# Table of mean nearest-neighbour distance and minimum direct gap for films that contain hafnium

The table lists the mean nearest-neighbour distance and minimum direct gap of 9 films that contain hafnium. All values were calculated with PBEsol in VASP.

```
crystal,crystal structure,film,mean nearest-neighbour distance (Å),minimum direct gap (eV)
Hf2Ti3O10(001),–,"7 Å, Hf at the surface",1.91,2.1
HfSnO4(010),P2_1/m,3.4 Å,1.98,2.9
Hf3Sn2O10(100),–,"9 Å, Sn at the surface",2.07,0.8
HfSiC2(11-20),R3m,6.6 Å,1.91,0.9
Zr2Hf3O10(100),–,"9 Å, Zr at the surface",2.05,3.0
Zr3Hf2O10(100),–,"9 Å, Hf at the surface",2.05,3.3
HfGeO4(010),Cmmm,6.6 Å,1.90,2.1
Hf2N2O(100),C2/m,11.1 Å,2.07,2.1
Hf3Ti2O10(100),–,"9 Å, Ti at the surface",1.97,1.5
```

The minimum direct gap is largest for Zr3Hf2O10(100), at 3.3 eV. It is smallest for Hf3Sn2O10(100), at 0.8 eV. In this set, the minimum direct gap does not follow the mean nearest-neighbour distance in any clear way.